## Volume per atom, density and formation energy of crystals that contain sulfur

For 14 crystals that contain sulfur I calculated volume per atom, density and formation energy with MACE-MPA-0+D3(BJ). The runs were done in MACE, and the results are in the table. The mean atomic mass is not a calculated result. It follows directly from the formula. Not all of these crystals are necessarily makeable. The calculations don't address that, and some exist only on paper.

```
crystal        structure  volume per atom (Å³)  density (g/cm³)  mean atomic mass (u)  formation energy (eV/atom)
Cd4Hg4Te6SeS        Pmm2                  33.1            6.673                   133                     -0.2617
BiSb3Te5S            R3m                  30.5            6.769                   124                     -0.1890
In4Te2SeS           P3m1                  32.1            5.338                   103                     -0.3814
In4TeSe2S            R3m                  30.4            5.309                    97                     -0.4460
CdHgS2             F-43m                  25.7            6.088                    94                     -0.4409
TiSn3Se5S3          P3m1                  23.4            5.286                    75                     -0.6231
GaInSeS              R3m                  26.2            4.692                    74                     -0.5742
ZrHf2SnS8          I-42m                  20.2            5.637                    69                     -1.2545
TiSn3Se3S5            Pm                  22.2            4.998                    67                     -0.6725
Zn2SeS        I2_12_12_1                  21.1            4.758                    60                     -0.7717
Y2Cu2SeSO2          Imma                  15.4            6.021                    56                     -2.0901
Y2GaInS6           P-6m2                  23.4            3.944                    55                     -1.3706
Al4TeSe2S           P3m1                  25.2            3.504                    53                     -0.5899
P2H2C9S2Cl2          P-1                  15.5            1.941                    18                      0.0724
```

Mean atomic mass tends to follow volume per atom: the entries with a larger volume per atom mostly show a higher mean atomic mass. Al4TeSe2S goes against this: its volume per atom is larger than that of ZrHf2SnS8 (25.2 Å³ against 20.2 Å³), yet its mean atomic mass is lower (53 u against 69 u). The largest volume per atom in the table belongs to Cd4Hg4Te6SeS (33.1 Å³), the smallest to Y2Cu2SeSO2 (15.4 Å³). Splitting the table, the 5 crystals that contain tellurium average 30.3 Å³ in volume per atom, against 21.5 Å³ for all others.